We calculated the bulk modulus and transverse speed of sound of 9 crystals of four elements with PET-OMAD-S in UPET 0.3.1 and give the results in the table.

```
crystal      structure  bulk modulus (GPa)  transverse speed of sound (km/s)
Li6CrSiO8           Pm               62.91                               3.8
Al4Sb2AsP         Pmm2               60.97                               2.9
Li2VCuS4         P-42m               17.52                               1.8
Hf2NbCN2          P3m1              257.47                               3.7
Al5Ga3As4P4         Cm               66.39                               3.1
Cd2HgTeS2         P3m1               51.13                               1.5
Mg4Cu4Sn3Sb      P-43m               69.04                               2.5
Zn8Te4SeS3       I-4m2               58.19                               2.3
Al6GaBSb8        P-42m               54.67                               2.5
```

Of the crystals in the table, Hf2NbCN2 has the highest bulk modulus, 257.47 GPa, and Li2VCuS4 the lowest, 17.52 GPa. In most cases a crystal whose transverse speed of sound is higher than another's also has a bulk modulus that is higher. Li6CrSiO8 and Mg4Cu4Sn3Sb go the other way. Although the transverse speed of sound of Li6CrSiO8 is higher (3.8 km/s versus 2.5 km/s), its bulk modulus of 62.91 GPa is lower than the 69.04 GPa found for Mg4Cu4Sn3Sb.